The table below lists the bulk modulus, transverse speed of sound, estimated Vickers hardness and formation energy of 12 crystals that contain nitrogen, as calculated with SevenNet-l3i5+D3(BJ) in SevenNet 0.13.0.

| crystal | bulk modulus (GPa) | transverse speed of sound (km/s) | estimated Vickers hardness (GPa) | formation energy (eV/atom) |
|---|---|---|---|---|
| Al5GaN6 (P31m) | 200.2 | 5.45 | 16.9 | -1.39 |
| Al5GaN6 (R3) | 200.0 | 5.45 | 16.9 | -1.39 |
| AlGaB2N4 (Amm2) | 257.2 | 6.01 | 24.0 | -0.88 |
| Si4GeSnN8 (Pm) | 168.3 | 4.23 | 11.4 | -0.76 |
| Ga3InN4 (P-43m) | 164.9 | 3.48 | 11.5 | -0.42 |
| Si3Sn3N8 (Imm2) | 236.3 | 4.07 | 15.1 | -0.37 |
| Ga3In2N5 (R3m) | 153.5 | 3.21 | 10.0 | -0.30 |
| GaInN2 (P3m1) | 146.0 | 3.13 | 9.6 | -0.25 |
| AlGaIn6N8 (Pm) | 140.5 | 2.96 | 8.5 | -0.23 |
| GaIn3N4 (P-43m) | 141.8 | 2.89 | 8.4 | -0.14 |
| SiGe2Sn3N8 (Cm) | 203.1 | 3.94 | 15.5 | -0.14 |
| Ge3Sn3N8 (Imm2) | 190.3 | 3.69 | 14.2 | 0.00 |

Of the crystals in the table, AlGaB2N4 has the highest bulk modulus, at 257.2 GPa, and AlGaIn6N8 the lowest, at 140.5 GPa. The table shows a tendency for estimated Vickers hardness and bulk modulus to increase together, though not without exceptions.

The comparison of Al5GaN6 (R3) with Si3Sn3N8 runs against this tendency. Although the estimated Vickers hardness of Al5GaN6 (R3) is higher, at 16.9 GPa compared with 15.1 GPa, its bulk modulus of 200.0 GPa is lower than the 236.3 GPa of Si3Sn3N8. For the 5 entries that contain indium, the mean bulk modulus amounts to 149.3 GPa, as against 207.9 GPa for the remainder.